For 10 point defects in crystals that contain germanium, we calculated the outward shift of the neighbours and maximum shift of a host atom with Tersoff in LAMMPS, and the results are listed in the table.

| crystal | crystal structure | defect | mean outward shift of neighbours (Å) | max. shift of a host atom (Å) |
|---|---|---|---|---|
| Si5Ge | P3m1 | Si vacancy (site 3 of 5), cell of 23 atoms | 0.61 | 0.76 |
| Si2Ge | I-4m2 | Si vacancy (next to 4 Si), cell of 29 atoms | 0.21 | 0.22 |
| Ge | diamond | Ge vacancy, cell of 31 atoms | 0.12 | 0.12 |
| Si7Ge | R3 | Ge-on-Si antisite (site 2 of 3), cell of 32 atoms | 0.04 | 0.05 |
| Si5Ge3 | R3m | Si-on-Ge antisite (site 3 of 3), cell of 32 atoms | −0.03 | 0.04 |
| Si3Ge7 | R3m | Ge-on-Si antisite (site 3 of 3), cell of 40 atoms | 0.03 | 0.04 |
| SiGe3 | P3m1 | Si-on-Ge antisite (next to 3 Ge and 1 Si), cell of 36 atoms | −0.03 | 0.04 |
| Si7Ge5 | P3m1 | Ge-on-Si antisite (site 2 of 7), cell of 36 atoms | 0.03 | 0.04 |
| SiGe | Amm2 | Si-on-Ge antisite (next to 1 Ge and 3 Si), −1.2% biaxial strain in the (100) plane, cell of 32 atoms | −0.03 | 0.04 |
| SiGe4 | C2/m | Si-on-Ge antisite (site 3 of 4), cell of 30 atoms | −0.03 | 0.03 |

You will see that maximum shift of a host atom and outward shift of the neighbours tend to rise together: where the maximum shift of a host atom is larger, the outward shift of the neighbours is mostly larger as well.